For 9 crystals that contain oxygen, we collect here the band gaps as calculated with PBE+rVV10L using VASP. All calculations start from structures that had already been relaxed with PBE. The mean atomic mass is not a calculated result but follows directly from the chemical formula.

```
crystal,structure,band gap (eV),mean atomic mass (u)
MnO2,Fd-3m,0.552,28.98
HfTi3O8,C2/m,1.913,37.51
MgAlInO4,R3m,2.412,32.87
ZnNi3O4,Pm-3n,0.000,38.18
NbVO4,I-4m2,0.000,34.64
Ga2O3,R-3c,2.365,37.49
W2MoO9,Cmmm,0.222,50.64
La2MgO4,I4/mmm,2.440,52.30
Ti2GePbO6,I4mm,1.661,47.16
```

We find no consistent pattern linking the band gap to the mean atomic mass in this table. With a band gap of 2.412 eV for MgAlInO4 and 2.440 eV for La2MgO4, the two are almost alike in this respect, but their mean atomic mass is quite different: 32.87 u against 52.30 u.